We calculated the formation energy, density and bulk modulus for 10 crystals that contain tantalum, using MACE-MPA-0 in MACE 0.3.16, and collected the results in the table that follows. The mean atomic mass isn't a result of the calculations. It follows directly from the formula. Calculations like these can't show whether every one of these crystals can be made, and some are known only on paper.

| crystal | structure | formation energy (eV/atom) | mean atomic mass (u) | density (g/cm³) | bulk modulus (GPa) |
|---|---|---|---|---|---|
| TaW5Mo2 | Pm | −0.053 | 162 | 16.5 | 343.24 |
| TaNb3Rh12 | Im-3m | −0.544 | 106 | 11.8 | 271.28 |
| TaVSiC | R3m | −0.428 | 68 | 8.7 | 176.08 |
| Ta2SbAsO8 | P1 | −2.310 | 57 | 6.9 | 77.05 |
| Li2TaBiN4 | C2/m | −0.271 | 57 | 8.0 | 105.25 |
| Ta2Co3RhRu2 | C2/m | −0.230 | 105 | 12.8 | 253.61 |
| Ta5Cr5N12 | P321 | −0.778 | 61 | 10.0 | 173.04 |
| ZrTaNb2W2 | Pmma | 0.033 | 138 | 12.2 | 184.51 |
| Ta2AlRhO8 | Imm2 | −2.574 | 52 | 7.7 | 195.61 |
| Sr2ScTaO6 | Amm2 | −3.297 | 50 | 6.0 | 132.91 |

There is a tendency here: where the bulk modulus is higher, the density is usually higher too. An exception is Ta2AlRhO8: its bulk modulus is higher than that of Ta5Cr5N12 (195.61 GPa against 173.04 GPa), yet its density is lower (7.7 g/cm³ against 10.0 g/cm³). The 3 crystals that contain oxygen have a mean bulk modulus of 135.19 GPa, while the others average 215.29 GPa. Of all the crystals here, the bulk modulus is highest for TaW5Mo2 (343.24 GPa) and lowest for Ta2SbAsO8 (77.05 GPa).